## Volume per atom, lattice parameter c and Fermi velocity of crystals of the CdI2 type

This table covers 6 crystals of the CdI2 type. For each, it gives the volume per atom, lattice parameter c and Fermi velocity, calculated with r2SCAN+SOC in the unnamed code.

\begin{tabular}{lrrr}
\hline
crystal & volume per atom (Å³) & c (Å) & mean Fermi velocity (×10⁵ m/s) \\
\hline
Zr2S & 20.326 & 5.66 & 3.9 \\
Hf2C & 16.414 & 5.30 & 3.5 \\
Zr2N & 16.417 & 5.26 & 2.7 \\
Hf2N & 15.464 & 5.15 & 3.3 \\
Ti2N & 12.344 & 4.78 & 2.3 \\
W2C & 12.470 & 4.65 & 6.8 \\
\hline
\end{tabular}

A trend links the two properties. When the volume per atom is larger, the lattice parameter c is usually larger as well. Compare Zr2N with Hf2C. The volume per atom of Zr2N is larger, at 16.417 Å³ against 16.414 Å³. But its lattice parameter c is smaller, at 5.26 Å against 5.30 Å. The largest volume per atom in the table belongs to Zr2S (20.326 Å³). The smallest volume per atom belongs to Ti2N (12.344 Å³). In the series Ti2N 12.344 Å³, Zr2N 16.417 Å³, Hf2N 15.464 Å³, one element moves down its group. The volume per atom does not change in one direction.